The table below lists the density of states near the Fermi level and Fermi velocity of 15 crystals that contain palladium, calculated with LDA in Elk 10.4.9. The structures were taken from an earlier relaxation with r2SCAN. Unlike the other columns, the mean atomic mass is obtained from the formula rather than from the calculations.

```
crystal  structure  DOS within 0.2 eV of the Fermi level (states/eV per atom)  mean atomic mass (u)  mean Fermi velocity (×10⁵ m/s)
PdSe      P4_2/mmc                                                      0.386                    93                            2.38
CuPd2       I4/mmm                                                      1.245                    92                            3.07
TiPd2Sn    Heusler                                                      0.633                    95                            3.36
PdSe     NiAs type                                                      0.480                    93                            4.77
ScPd2Sn    Heusler                                                      0.500                    94                            4.89
LuPd2Sn    Heusler                                                      0.450                   127                            5.73
PdTe     NiAs type                                                      0.491                   117                            5.88
CuPd2Sn     P4/mmm                                                      0.411                    99                            6.67
LiPd2Ge    Heusler                                                      0.458                    73                            6.97
LiPd2Si    Heusler                                                      0.423                    62                            7.58
LiPd2Pb    Heusler                                                      0.436                   107                            7.70
LiMg2Pd    Heusler                                                      0.400                    40                            8.26
Zn2CuPd     P4/mmm                                                      0.322                    75                            8.67
AlPd     CsCl type                                                      0.316                    67                            9.93
LiGa2Pd    Heusler                                                      0.250                    63                           10.20
```

- The density of states near the Fermi level ranges from 0.250 states/eV per atom for LiGa2Pd to 1.245 states/eV per atom for CuPd2.
- The density of states near the Fermi level and the Fermi velocity tend to move in opposite directions: where the density of states near the Fermi level is higher, the Fermi velocity is mostly lower.
- The trend does not hold for PdTe and PdSe (P4_2/mmc). Although the density of states near the Fermi level of PdTe is higher, at 0.491 states/eV per atom compared with 0.386 states/eV per atom, its Fermi velocity is higher: 5.88 ×10⁵ m/s against 2.38 ×10⁵ m/s.
- The 3 crystals that contain copper have a mean density of states near the Fermi level of 0.659 states/eV per atom, while the others average 0.435 states/eV per atom.